This table gives calculated values of the minimum optical phonon frequency, maximum zone-centre phonon frequency without LO shift and density for 9 crystals that contain boron, with every calculation done in UPET at the PET-OMAD-S+D3(BJ) level.

| crystal | min. optical phonon at Γ (cm⁻¹) | max. phonon at Γ, no LO shift (cm⁻¹) | density (g/cm³) |
|---|---|---|---|
| B2PN (Cmm2) | -47.4 | 1215.94 | 2.3 |
| Al2GaB3N6 (Amm2) | -278.6 | 1281.53 | 3.1 |
| GaB3P2N2 (Pmm2) | -136.6 | 1454.91 | 3.2 |
| InB7N8 (Amm2) | -214.5 | 1644.39 | 3.2 |
| AlGa2B3N6 (P-6) | -194.9 | 1358.50 | 3.3 |
| BN (wurtzite) | 447.3 | 1139.34 | 3.5 |
| BaB6 (Pm-3m) | 240.8 | 1116.22 | 4.5 |
| Al2In4B2Sb3As5 (C2) | 39.8 | 566.80 | 5.5 |
| GaBSb2 (P-4m2) | 77.8 | 527.46 | 6.1 |

Crystals with a higher density tend to have a lower maximum zone-centre phonon frequency without LO shift, although this is a general tendency and not a strict rule. One exception can be seen when comparing GaB3P2N2 with B2PN. Although GaB3P2N2 has the higher density (3.2 g/cm³ against 2.3 g/cm³), its maximum zone-centre phonon frequency without LO shift of 1454.91 cm⁻¹ is higher than that of B2PN, which is 1215.94 cm⁻¹. A mean density of 3.1 g/cm³ is found for the 6 crystals that contain nitrogen, against 5.4 g/cm³ for all the others. At 6.1 g/cm³, the density of GaBSb2 is the highest in the table, whereas B2PN has the lowest density, with 2.3 g/cm³.

The negative numbers in the phonon table should be read as imaginary frequencies. Where they appear, the structure is not stable in the form we calculated.